### Crystals that contain lead: density and mean nearest-neighbour distance

The table lists the density and mean nearest-neighbour distance of 17 crystals that contain lead, which we calculate with PET-MAD-S 1.6 in UPET 0.3.1. Only the mean atomic mass derives from the formula itself, not from the calculations.

| crystal | structure | density (g/cm³) | mean atomic mass (u) | mean nearest-neighbour distance (Å) |
|---|---|---|---|---|
| Cs2SnPbI6 | P4/m | 4.65 | 135 | 3.32 |
| CsPbBr3 | I4/mcm | 4.74 | 116 | 3.14 |
| Li2PbSbP | P4mm | 5.30 | 75 | 2.69 |
| CdPbS2 | P3m1 | 5.33 | 96 | 2.61 |
| Sr6SnPbO2 | P4/mmm | 5.34 | 88 | 2.79 |
| Sr2Pb2Bi2AsCl3 | Cm | 6.18 | 119 | 2.96 |
| ScPb2PTe6 | Fm-3m | 6.45 | 126 | 2.90 |
| Sn2Pb2TeSeS2 | Pm | 6.50 | 115 | 2.81 |
| PbTiO3 | P2_1/m | 6.57 | 61 | 1.92 |
| Pb2SbBr | P3m1 | 6.62 | 154 | 3.13 |
| BaTi2PbO6 | Imm2 | 6.96 | 54 | 2.01 |
| In2Pb | antifluorite | 7.32 | 146 | 3.18 |
| PbBi2Te4 | I-4m2 | 7.35 | 162 | 3.13 |
| PbF2 | P4_12_12 | 7.55 | 82 | 2.32 |
| LiPb | WC type | 7.63 | 107 | 3.03 |
| Pb3TeSe2 | C2/c | 7.97 | 151 | 3.09 |
| TaPb2SbO6 | Fm-3m | 9.18 | 81 | 2.20 |

Crystals with a higher mean atomic mass tend to have a larger mean nearest-neighbour distance as well, although the trend is not strict. PbBi2Te4 departs from this trend: its mean atomic mass is higher than that of Cs2SnPbI6 (162 u against 135 u), yet its mean nearest-neighbour distance is smaller (3.13 Å against 3.32 Å). Pb3TeSe2 and CsPbBr3 form a further counterexample. Although Pb3TeSe2 has the higher mean atomic mass (151 u versus 116 u), it has a smaller mean nearest-neighbour distance, with 3.09 Å against 3.14 Å for CsPbBr3.